Below are the calculated elastic constant C11, density of states near the Fermi level and shear modulus of 7 crystals that contain carbon. All values come from optB86b-vdW calculations in VASP.

| crystal | structure | C11 (GPa) | DOS within 0.2 eV of the Fermi level (states/eV per atom) | shear modulus (GPa) |
|---|---|---|---|---|
| TaC | zinc blende | 328.9 | 0.4 | 80 |
| Ru3GaC | Pm-3m | 519.1 | 1.0 | 127 |
| ZrRu3C | Pm-3m | 542.6 | 0.3 | 165 |
| TaMoC2 | P4/mmm | 601.7 | 0.5 | 202 |
| ZrTaC2 | P4/mmm | 531.6 | 0.3 | 205 |
| VC | rock salt | 676.9 | 0.6 | 222 |
| TaC | rock salt | 748.5 | 0.3 | 223 |

Among these crystals, the elastic constant C11 is highest for TaC (rock salt), at 748.5 GPa, and lowest for TaC (zinc blende), at 328.9 GPa. In general, the elastic constant C11 is higher where the shear modulus is higher. The tendency fails for ZrTaC2 and ZrRu3C. Although ZrTaC2 has the higher shear modulus, 205 GPa against 165 GPa, its elastic constant C11 of 531.6 GPa is lower than the 542.6 GPa of ZrRu3C.